**Crystals that contain nitrogen: band gap and bulk modulus from calculations**

What you see in the table are the band gap and bulk modulus of 12 crystals that contain nitrogen, calculated with PBEsol+D3 using SIESTA 5.4.2. The mean atomic mass is not a calculated result. It follows directly from the formula.

```
crystal       structure  band gap (eV)  bulk modulus (GPa)  mean atomic mass (u)
InN         zinc blende           0.00               128.5                    64
InAlN2            P-4m2           1.28               160.7                    42
MgGa2GeN4          Pmm2           0.89               159.9                    37
GaAlN2             P3m1           2.94               200.5                    31
ZnSiN2              R3m           0.88               188.9                    30
LiZnN      half-Heusler           0.81               104.6                    29
AlN           NiAs type           4.69               248.0                    20
AlN            wurtzite           4.32               200.9                    20
AlN         zinc blende           3.18               202.0                    20
AlN           rock salt           4.55               265.2                    20
Si3N4             I-43d           3.87               252.2                    20
MgBe2N2           P-3m1           4.12               201.4                    14
```

- Of all the crystals here, AlN (NiAs type) has the largest band gap, at 4.69 eV, and InN has the smallest, at 0.00 eV.
- If you sort by bulk modulus, the band gap tends to climb along with it. It is a tendency, not a strict rule.
- One pair that breaks the pattern is AlN (zinc blende) and AlN (wurtzite). The bulk modulus of AlN (zinc blende) is 202.0 GPa and that of AlN (wurtzite) is 200.9 GPa, yet the band gap of AlN (zinc blende), 3.18 eV, is smaller than the 4.32 eV of AlN (wurtzite).
- The 6 crystals that contain aluminium have a mean band gap of 3.49 eV. For the rest, the mean is 1.76 eV.